## Density, formation energy and mean nearest-neighbour distance of crystals of space group Pmmn

This table reports calculated density, formation energy and mean nearest-neighbour distance for 11 crystals of space group Pmmn. The calculations were made with PET-OMAD-S in UPET 0.3.1.

```
crystal   density (g/cm³)  formation energy (eV/atom)  mean nearest-neighbour distance (Å)
ScInN2               6.58                      −0.935                                2.238
HfTaSi2             10.54                      −0.433                                2.618
Hf2SiC              10.75                      −0.709                                2.329
CuPt                16.08                      −0.091                                2.561
AlCu3                7.56                      −0.204                                2.555
ScAlN2               4.24                      −1.660                                2.072
ScGaN2               5.74                      −1.113                                2.127
Ti2SiC               4.38                      −0.655                                2.168
Nb2CN                8.12                      −0.940                                2.170
CdSnSbI              6.75                      −0.185                                3.061
MgScTaAs             6.65                      −0.127                                2.653
```

- A higher formation energy usually goes together with a larger mean nearest-neighbour distance in this table.
- CuPt does not fit this tendency: its formation energy is higher than that of CdSnSbI (−0.091 eV/atom against −0.185 eV/atom), yet its mean nearest-neighbour distance is smaller (2.561 Å against 3.061 Å).
- At −0.091 eV/atom, the formation energy of CuPt is the highest in the set. The lowest formation energy belongs to ScAlN2, with −1.660 eV/atom.